Comparison of films that contain aluminium by work function and density of states near the Fermi level

The table below lists the work function and density of states near the Fermi level of 11 films that contain aluminium. All values were calculated with PBE in CP2K. The crystal structures were relaxed beforehand with PBEsol, a different method from the one used for the values here.

<table>
<tr><th>crystal</th><th>crystal structure</th><th>film</th><th>work function (eV)</th><th>DOS within 0.2 eV of the Fermi level (states/eV per atom)</th></tr>
<tr><td>Al2CoNi(100)</td><td>Pmma</td><td>6.1 Å</td><td>5.0</td><td>0.604</td></tr>
<tr><td>AlRu(110)</td><td>CsCl type</td><td>4.2 Å</td><td>4.8</td><td>1.482</td></tr>
<tr><td>AlGaNi2(110)</td><td>–</td><td>8 Å, Ga at the surface</td><td>4.7</td><td>0.528</td></tr>
<tr><td>ZnAlPd4(100)</td><td>Pmn2_1</td><td>6.1 Å</td><td>4.5</td><td>0.434</td></tr>
<tr><td>ZrAl3(100)</td><td>I4/mmm</td><td>8.0 Å</td><td>4.4</td><td>0.517</td></tr>
<tr><td>AlInSbN(11-20)</td><td>P3m1</td><td>9.7 Å</td><td>4.3</td><td>0.118</td></tr>
<tr><td>Al3NiRu(100)</td><td>I4mm</td><td>7.6 Å</td><td>4.2</td><td>0.506</td></tr>
<tr><td>TiAl(110)</td><td>–</td><td>10 Å, Al at the surface</td><td>4.2</td><td>0.878</td></tr>
<tr><td>Al3NiCu2(10-10)</td><td>P-3m1</td><td>3.6 Å</td><td>4.1</td><td>0.479</td></tr>
<tr><td>AlCoAg(100)</td><td>I4mm</td><td>8.7 Å</td><td>4.0</td><td>0.891</td></tr>
<tr><td>Ba3Al2Si2(100)</td><td>Immm</td><td>6.4 Å</td><td>2.6</td><td>0.563</td></tr>
</table>

Of all entries, AlRu(110) has the highest density of states near the Fermi level (1.482 states/eV per atom) and AlInSbN(11-20) has the lowest density of states near the Fermi level (0.118 states/eV per atom). Knowing the work function of a crystal here tells you little about its density of states near the Fermi level, because the two do not track each other in any clear way.